Table of band gaps for 17 crystals of space group Pmm2 that contain oxygen. The calculations were done in GPAW with LDA. Structures come from an earlier relaxation with PBEsol. For the mean atomic mass, the formula is all we need, so it isn't a result of the calculations.

```
crystal,band gap (eV),mean atomic mass (u)
ScTaGe2O6,1.58,46.72
ScNbPb2O6,2.28,64.83
ZrTiSn2O6,1.46,47.25
Cs2TaNbO6,1.85,63.57
KLaTi2O6,1.83,36.97
CaZrTiPbO6,2.24,48.24
ZrHf3O8,4.31,62.89
RbYSeO,0.45,67.34
Ba2LaTaO6,2.82,69.05
ZrSnPb2O6,2.25,72.03
HfTiPb2O6,2.26,73.68
NaScHf2O6,2.90,52.09
KVSeO,0.00,46.25
RbYTeO,0.00,79.49
RbYSO,1.06,55.61
Ba2TaAsO6,0.00,62.65
ZrTiPb2O6,2.23,64.95
```

In the series RbYSO 1.06 eV, RbYSeO 0.45 eV, RbYTeO 0.00 eV, one element moves down its group and the band gap decreases at every step. Sorting by mean atomic mass leaves the band gap column without any clear trend.